## Crystals that contain magnesium and their computed minimum direct gaps

We computed minimum direct gaps with r2SCAN+D4 in VASP 6.6.1 for 10 crystals that contain magnesium, and the table gives the results. The structures used here had already been relaxed with PBEsol. Unlike the other columns, the mean atomic mass needs no calculation, since the formula fixes it.

| crystal | structure | mean atomic mass (u) | minimum direct gap (eV) |
|---|---|---|---|
| MgO | wurtzite | 20.15 | 4.1 |
| Sr2MgH6 | P-3m1 | 22.84 | 3.7 |
| Mg3H2Cl4 | I4/mmm | 24.08 | 4.7 |
| MgS | P6_3mc | 28.18 | 4.2 |
| SrMg2N2 | P-3m1 | 32.85 | 2.4 |
| MgZn2O3 | Cmc2_1 | 33.84 | 2.0 |
| MgZn3O4 | P3m1 | 35.56 | 1.7 |
| MgZn2S3 | I-4m2 | 41.87 | 3.1 |
| MgZnTe2 | R3m | 86.22 | 1.9 |
| MgHg2SeS2 | P3m1 | 94.76 | 0.2 |

The minimum direct gap runs from 0.2 eV for MgHg2SeS2 up to 4.7 eV for Mg3H2Cl4. As a rule, crystals with a higher mean atomic mass here have a smaller minimum direct gap, though not every pair follows it. The tendency does not hold for Mg3H2Cl4 and MgO. The mean atomic mass is 24.08 u for Mg3H2Cl4 and 20.15 u for MgO, while the minimum direct gap is 4.7 eV and 4.1 eV respectively, so the minimum direct gap of Mg3H2Cl4 is larger.